Table of surface energy and work function for films with (11-20) faces that contain silicon

Surface energy and work function, calculated with PBEsol in VASP, for 13 films with (11-20) faces that contain silicon. Values are below.

| crystal | crystal structure | film | surface energy (J/m²) | work function (eV) |
|---|---|---|---|---|
| ZnSiP2(11-20) | R3m | 5.7 Å | 0.8 | 5.42 |
| SrSi2(11-20) | CdI2 type | 5.9 Å | 0.8 | 3.61 |
| Si4GeC(11-20) | P3m1 | 5.4 Å | 0.8 | 4.84 |
| CaMgSi(11-20) | P-6m2 | 6.9 Å | 1.0 | 3.73 |
| Si3C(11-20) | R3m | 8.3 Å | 1.0 | 4.68 |
| SnGeSiC(11-20) | R3m | 9.3 Å | 1.2 | 4.54 |
| CoNiSi2Ge2(11-20) | R3m | 3.9 Å | 1.4 | 4.63 |
| IrRuSi4(11-20) | R-3m | 3.8 Å | 1.5 | 4.81 |
| ScAuSi(11-20) | P-6m2 | 4.2 Å | 1.6 | 4.44 |
| CoNiIrSi6(11-20) | P3m1 | 5.8 Å | 1.7 | 4.88 |
| CoNi2Si6(11-20) | P-3m1 | 5.6 Å | 1.7 | 4.99 |
| ZrBeSi(11-20) | P6_3/mmc | 7.4 Å | 2.5 | 4.55 |
| SiC(11-20) | P3m1 | 7.7 Å | 2.8 | 4.90 |

Checked work function against surface energy. No clear relation in this set. Work function is almost equal for SnGeSiC(11-20) and ZrBeSi(11-20), at 4.54 eV and 4.55 eV. But surface energy is 1.2 J/m² for SnGeSiC(11-20) and 2.5 J/m² for ZrBeSi(11-20). For work function, ZnSiP2(11-20) is at the top with 5.42 eV and SrSi2(11-20) at the bottom with 3.61 eV.